The table lists the work function and density of states near the Fermi level of 7 films with (110) faces, all calculated with revPBE in SIESTA. Structures used here come from an earlier relaxation with PBE.

| crystal | crystal structure | film | work function (eV) | DOS within 0.2 eV of the Fermi level (states/eV per atom) |
|---|---|---|---|---|
| NiPtSiGe(110) | P4mm | 9.5 Å | 4.536 | 0.26 |
| TaIrSi2(110) | Pmn2_1 | 10.0 Å | 4.536 | 0.46 |
| ZnCu4(110) | I4/m | 4.1 Å | 3.801 | 0.31 |
| Al2NiRh(110) | P4/mmm | 4.2 Å | 4.531 | 0.58 |
| FeCo(110) | CsCl type | 12.1 Å | 4.393 | 0.56 |
| NiSi2(110) | fluorite | 5.8 Å | 4.763 | 0.51 |
| LaB5P(110) | P4mm | 5.9 Å | 3.866 | 0.35 |

The largest work function in the table belongs to NiSi2(110) (4.763 eV), the smallest to ZnCu4(110) (3.801 eV). Between the work function and the density of states near the Fermi level, no clear relation can be seen in these results. The 3 crystals that contain silicon have a mean work function of 4.612 eV, the others one of 4.148 eV. NiPtSiGe(110) and Al2NiRh(110) have nearly the same work function (4.536 eV and 4.531 eV) but clearly different densities of states near the Fermi level: 0.26 states/eV per atom and 0.58 states/eV per atom.